Using the chgnet package with CHGNet 0.3.0+D3(BJ), we computed distance to the site's neighbours and change in volume per atom for 17 point defects in crystals that contain zinc. The values follow.

```
crystal     crystal structure                                                            defect  mean distance to neighbours (Å)  change in volume (%)
ZnCd2Cl6                P-3m1                                                          12.5% Ga                             2.43                 -2.01
ZnSb2O4              P4_2/mbc                                        Pb-doped, cell of 28 atoms                             2.27                 -1.59
MgZn2HgTe4              P-4m2                                         V-doped, cell of 32 atoms                             2.56                 -0.82
ZnSnN2                    R3m                                        Cu-doped, cell of 28 atoms                             2.04                 -0.63
Zn2SeS                  P-4m2  P-doped, +2% biaxial strain in the (001) plane, cell of 32 atoms                             2.29                 -0.49
Zn2CdO3                    R3                                                           4.17% N                             1.99                  0.06
HfZn2SnO6                  R3                                        Sb-doped, cell of 40 atoms                             2.03                  0.18
ZnCd2S3                  Imm2                                         P-doped, cell of 30 atoms                             2.39                  0.28
MgZnW2O8                   P2                                         N-doped, cell of 24 atoms                             1.77                  0.49
Zn3P2                P4_2/nmc                                        Ge-doped, cell of 40 atoms                             2.50                  0.49
Zn3Si2GeN6               P31m                                        Ga-doped, cell of 36 atoms                             1.98                  0.86
MgZnO2                 Pmn2_1                      25% N, +1% biaxial strain in the (001) plane                             2.01                  0.90
Cu2ZnSnS4                 I-4                                        Bi-doped, cell of 40 atoms                             2.64                  0.94
MgZn3O4                  P3m1                                                          5.56% Ag                             2.25                  1.41
Zn2TeSe                   R3m                                                          14.3% Bi                             2.70                  1.99
ZnS                    P6_3mc                                                            25% Ga                             2.43                  2.75
InGaZnO4                  R3m                                         W-doped, cell of 28 atoms                             2.07                  3.08
```

Of all entries, Zn2TeSe with 14.3% Bi has the largest distance to the site's neighbours, at 2.70 Å, and N-doped MgZnW2O8 the smallest, at 1.77 Å. Here the distance to the site's neighbours and the change in volume per atom are not clearly related. With almost equal distances to the site's neighbours of 2.04 Å and 2.07 Å, Cu-doped ZnSnN2 and W-doped InGaZnO4 still differ clearly in change in volume per atom: -0.63 % against 3.08 %.